MACE 0.3.16 was used to calculate formation energy, mean nearest-neighbour distance and density at the MACE-MPA-0 level for 12 crystals of three elements, and the table reports the values obtained. The mean atomic mass follows from the chemical formula and is therefore not an output of the calculations.

```
crystal   structure  formation energy (eV/atom)  mean nearest-neighbour distance (Å)  mean atomic mass (u)  density (g/cm³)
Co2Cu2N      P4/mmm                      0.3501                               2.0317                    52              8.0
LiSnH3         P4mm                      0.1809                               2.0429                    26              2.4
As2TeS2      I4_1md                      0.1490                               2.3651                    68              4.0
NbNi6Mo       P-6m2                     −0.1638                               2.5514                    68              9.2
AlGa3Sb4       P3m1                     −0.1682                               2.6822                    90              5.0
LiCo6P4       P-6m2                     −0.6429                               2.2537                    44              6.6
SrMn2P2       P-3m1                     −0.6661                               2.4178                    52              4.7
TaNb2N3       P-62m                     −1.0866                               2.2235                    68             10.4
NaCuO2         C2/m                     −1.1279                               1.9974                    30              4.0
Hf5NbN6        C2/m                     −1.6905                               2.2348                    89             12.8
SrCaTe2        R-3m                     −1.7213                               3.2545                    96              4.5
BeGa2O4      P2_1/m                     −2.2414                               1.7494                    30              4.3
```

The largest mean nearest-neighbour distance in the table belongs to SrCaTe2 (3.2545 Å), the smallest to BeGa2O4 (1.7494 Å). Crystals with a larger mean nearest-neighbour distance mostly have a higher mean atomic mass as well. The tendency does not hold for SrMn2P2 compared with Hf5NbN6. Although the mean nearest-neighbour distance of SrMn2P2 is larger (2.4178 Å against 2.2348 Å), its mean atomic mass, 52 u, is lower than the 89 u of Hf5NbN6. A close match in mean nearest-neighbour distance between LiCo6P4 and Hf5NbN6 (2.2537 Å, 2.2348 Å) is accompanied by a clear difference in mean atomic mass (44 u, 89 u).